Take 12 crystals that contain bismuth. Their minimum direct gap and mean nearest-neighbour distance were worked out with r2SCAN in the unnamed code, and that is what the table shows. The mean atomic mass is just the formula worked out, not something the calculations produce.

\begin{tabular}{lrrrr}
\hline
crystal & structure & mean atomic mass (u) & minimum direct gap (eV) & mean nearest-neighbour distance (Å) \\
\hline
Ca2ScBiO6 & R-3 & 43.0 & 3.04 & 2.13 \\
LaSc2BiO6 & R32 & 53.4 & 2.25 & 2.14 \\
BiVO4 & Pbcn & 54.0 & 2.86 & 1.82 \\
La2AlBiO6 & Fm-3m & 61.0 & 1.40 & 2.11 \\
TaBiO4 & Pbcn & 75.7 & 3.49 & 2.00 \\
AuBiF4 & Cmmm & 80.3 & 0.83 & 2.28 \\
Al6BiSb5 & P-4m2 & 81.6 & 1.43 & 2.68 \\
AgBiO2 & P4mm & 87.2 & 0.98 & 2.26 \\
SrBiIO2 & Cmcm & 91.1 & 3.76 & 2.54 \\
LaAg2BiSe2O2 & P4mm & 94.2 & 0.86 & 2.55 \\
RbMgBi & P4/nmm & 106.3 & 0.89 & 3.26 \\
Cs2BiSbTe4 & C2/m & 138.4 & 1.54 & 3.30 \\
\hline
\end{tabular}

- Looking across the table, a larger mean nearest-neighbour distance tends to come with a higher mean atomic mass.
- Compare LaSc2BiO6 with TaBiO4. The mean nearest-neighbour distance is larger for LaSc2BiO6 (2.14 Å against 2.00 Å), but the mean atomic mass of LaSc2BiO6 is lower (53.4 u against 75.7 u).
- Cs2BiSbTe4 comes out with the largest mean nearest-neighbour distance in the table, 3.30 Å, while BiVO4 has the smallest, 1.82 Å.